Calculated minimum direct gap, volume per atom and density of crystals that contain boron

We report the minimum direct gap, volume per atom and density of 18 crystals that contain boron, calculated at the rVV10 level with VASP. The mean atomic mass listed in the table is obtained from the composition alone and not from the calculations.

| crystal | structure | minimum direct gap (eV) | volume per atom (Å³) | density (g/cm³) | mean atomic mass (u) |
|---|---|---|---|---|---|
| BN | zinc blende | 8.74 | 6.0 | 3.4 | 12.4 |
| BN | wurtzite | 8.23 | 6.0 | 3.4 | 12.4 |
| B4C | R-3m | 1.61 | 7.4 | 2.5 | 11.1 |
| B2PN | P3m1 | 1.06 | 9.0 | 3.1 | 16.7 |
| BN | Fmm2 | 4.51 | 9.1 | 2.3 | 12.4 |
| AlB5N6 | P-62m | 3.77 | 9.8 | 2.3 | 13.8 |
| AlB2N3 | Fmm2 | 3.65 | 10.4 | 2.4 | 15.1 |
| BPO4 | I-4 | 7.26 | 10.6 | 2.8 | 17.6 |
| Mg3BN3 | P4/mmm | 0.45 | 10.9 | 2.7 | 18.0 |
| BP | wurtzite | 2.84 | 11.9 | 2.9 | 20.9 |
| Al2In2BN5 | R3m | 0.58 | 12.0 | 5.1 | 36.4 |
| AlB2PN2 | Cm | 1.61 | 13.7 | 2.2 | 17.9 |
| GaB3As2N2 | Pmm2 | 1.06 | 14.7 | 4.0 | 35.0 |
| Ga2B2AsN3 | Pmm2 | 1.07 | 14.8 | 3.9 | 34.8 |
| BP | Fmm2 | 0.86 | 16.9 | 2.1 | 20.9 |
| CuBSe2 | I-42d | 1.45 | 17.7 | 5.4 | 58.1 |
| AlB5P6 | P-62m | 0.68 | 18.0 | 2.1 | 22.2 |
| AlB5As6 | P-62m | 0.61 | 20.6 | 3.6 | 44.2 |

In broad terms, the minimum direct gap tends to be smaller where the mean atomic mass is higher. One exception is CuBSe2 relative to Mg3BN3. The mean atomic mass is 58.1 u for CuBSe2 and 18.0 u for Mg3BN3, but the minimum direct gap of CuBSe2, 1.45 eV, is larger than the 0.45 eV of Mg3BN3. Likewise, BPO4 exceeds B4C in mean atomic mass, with a higher value of 17.6 u against 11.1 u, whilst its minimum direct gap of 7.26 eV is larger than the 1.61 eV obtained for B4C. Across the table, the minimum direct gap spans from 0.45 eV in Mg3BN3 up to 8.74 eV in BN (zinc blende).